The table lists the surface energy, mean nearest-neighbour distance and density of states near the Fermi level of 12 films with (110) faces that contain oxygen, calculated with PBEsol in VASP.

| crystal | crystal structure | film | surface energy (J/m²) | mean nearest-neighbour distance (Å) | DOS within 0.2 eV of the Fermi level (states/eV per atom) |
|---|---|---|---|---|---|
| LaO(110) | rock salt | 7.2 Å | 1.48 | 2.4341 | 0.8 |
| CdO(110) | rock salt | 5.0 Å | 1.42 | 2.2988 | 0.3 |
| Hf2TiC2O(110) | I4/mmm | 9.1 Å | 1.55 | 2.1419 | 0.3 |
| HfTi2N2O(110) | I4mm | 8.7 Å | 1.34 | 2.0859 | 0.5 |
| NiO(110) | rock salt | 5.8 Å | 1.02 | 1.9750 | 0.8 |
| IrSnO4(110) | I4_1md | 6.9 Å | 1.59 | 1.9668 | 0.4 |
| TaWO4(110) | I4_1md | 9.8 Å | 1.45 | 1.9537 | 0.3 |
| RhO2(110) | rutile | 9.5 Å | 1.41 | 1.9341 | 0.8 |
| ZnCuO2(110) | Pmma | 3.9 Å | 0.43 | 1.9269 | 1.2 |
| CuPtO2(110) | Pmna | 8.2 Å | 1.38 | 1.9261 | 0.6 |
| CuAgO4(110) | Imma | 8.1 Å | 0.03 | 1.8273 | 0.9 |
| NaLiO4(110) | P2/m | 5.1 Å | 0.23 | 1.6238 | 1.0 |

A higher density of states near the Fermi level mostly goes with a lower surface energy in this table. LaO(110) goes against this tendency. Its density of states near the Fermi level is higher than that of HfTi2N2O(110) (0.8 states/eV per atom against 0.5 states/eV per atom), yet its surface energy, 1.48 J/m², is higher than the 1.34 J/m² of HfTi2N2O(110). Grouping the crystals helps here: the 3 that contain copper have a mean density of states near the Fermi level of 0.9 states/eV per atom, the rest a mean of 0.6 states/eV per atom.